We look at 9 crystals of space group Cmmm in this table. The columns hold the density, degree of spin polarisation near the Fermi level and formation energy. Every value was calculated with GPAW using PBEsol.

| crystal | density (g/cm³) | degree of spin polarisation (%) | formation energy (eV/atom) |
|---|---|---|---|
| Fe2CoRh | 9.4 | 65 | 0.01 |
| MnCo | 8.7 | 7 | 0.15 |
| VAlSe2O2 | 5.2 | 68 | -1.34 |
| Fe3Pd | 9.1 | 67 | 0.11 |
| HfVO4 | 7.3 | 100 | -2.84 |
| InCo2Ni | 9.5 | 75 | 0.24 |
| SrNi2O3 | 5.5 | 33 | -1.44 |
| Mn4AlGaB4 | 6.7 | 26 | -0.43 |
| FeCuCl4 | 3.6 | 7 | -0.68 |

For InCo2Ni the formation energy is 0.24 eV/atom. No crystal in the table goes above that. For HfVO4 it is -2.84 eV/atom, and none goes below. There is a trend here. As the formation energy goes up, the density tends to go up too. Expect some exceptions. Not every pair follows the trend. For FeCuCl4 the formation energy is -0.68 eV/atom and the density is 3.6 g/cm³. For HfVO4 they are -2.84 eV/atom and 7.3 g/cm³. So FeCuCl4 has the higher formation energy, but its density is lower. The mean formation energy is -1.87 eV/atom for the 3 crystals that contain oxygen. It is -0.10 eV/atom for the others in the table.